This table contains density, minimum direct gap and volume per atom of 7 crystals that contain nitrogen. The values come from rSCAN calculations run in VASP 6.6.1. The mean atomic mass is not a calculated result. It follows from the chemical formula.

| crystal | structure | density (g/cm³) | minimum direct gap (eV) | mean atomic mass (u) | volume per atom (Å³) |
|---|---|---|---|---|---|
| AlBN2 | P-4m2 | 3.40 | 3.64 | 16.45 | 8.03 |
| Si3N4 | I-43d | 3.50 | 4.93 | 20.04 | 9.51 |
| Sc2AlN3 | P-3m1 | 4.26 | 2.26 | 26.49 | 10.33 |
| ScGaN2 | R-3m | 5.70 | 3.30 | 35.67 | 10.39 |
| Ge3N4 | P6_3/m | 5.28 | 2.64 | 39.13 | 12.31 |
| Sn3N4 | Fd-3m | 7.44 | 0.96 | 58.88 | 13.14 |
| Ga7As2P3N2 | Imm2 | 5.00 | 0.23 | 54.20 | 18.01 |

Crystals with a larger minimum direct gap tend to have a smaller volume per atom. Compared with AlBN2, Si3N4 has a larger minimum direct gap (4.93 eV against 3.64 eV) but a larger volume per atom (9.51 Å³ against 8.03 Å³), contrary to the tendency. The largest minimum direct gap in the table belongs to Si3N4 (4.93 eV), the smallest to Ga7As2P3N2 (0.23 eV).